### Calculated density and mean nearest-neighbour distance of crystals that contain nitrogen

Set: 16 crystals that contain nitrogen. Quantities: density and mean nearest-neighbour distance. Source: PBEsol calculations in VASP 6.6.1. Mean atomic mass comes from the formula, not from the calculations. Some of these crystals exist only on paper. Whether all of them can be made is not shown by calculations like these.

| crystal | density (g/cm³) | mean nearest-neighbour distance (Å) | mean atomic mass (u) |
|---|---|---|---|
| AgNO3 (R3c) | 4.4 | 1.50 | 33.97 |
| ScAl2B5N8 (Cm) | 3.5 | 1.65 | 16.56 |
| AlIn2PN4 (Pm) | 5.1 | 1.82 | 42.95 |
| AlIn2N3 (Cm) | 6.0 | 2.00 | 49.77 |
| AlN (WC type) | 3.9 | 2.07 | 20.49 |
| W3Mo5N8 (P-6m2) | 12.0 | 2.15 | 71.46 |
| Ta4CN (P-3) | 15.6 | 2.15 | 124.97 |
| Hf4Ti3N7 (C2/m) | 10.7 | 2.15 | 68.26 |
| TaMoN2 (Imm2) | 12.4 | 2.18 | 76.23 |
| ZrHf5N6 (P4/mmm) | 13.0 | 2.24 | 88.98 |
| Y2GaInN4 (P4/mmm) | 6.7 | 2.26 | 52.30 |
| Zr3HfN4 (P-6m2) | 9.0 | 2.27 | 63.52 |
| Al2In2As3N (P3m1) | 4.9 | 2.31 | 65.30 |
| Lu3InN4 (P4/mmm) | 11.2 | 2.32 | 86.97 |
| Lu3InN4 (I4/mmm) | 11.1 | 2.33 | 86.97 |
| In4Sb3N (P3m1) | 5.9 | 2.57 | 104.82 |

Of all entries, In4Sb3N shows the largest mean nearest-neighbour distance, 2.57 Å. At the other end is AgNO3, with 1.50 Å. In most cases, where the mean nearest-neighbour distance is larger, the mean atomic mass is higher.

Al2In2As3N goes against this. Its mean nearest-neighbour distance is larger than that of Ta4CN (2.31 Å against 2.15 Å). Yet its mean atomic mass is lower (65.30 u against 124.97 u). The mean nearest-neighbour distance hardly separates Ta4CN (2.15 Å) from TaMoN2 (2.18 Å). The mean atomic mass does, at 124.97 u and 76.23 u.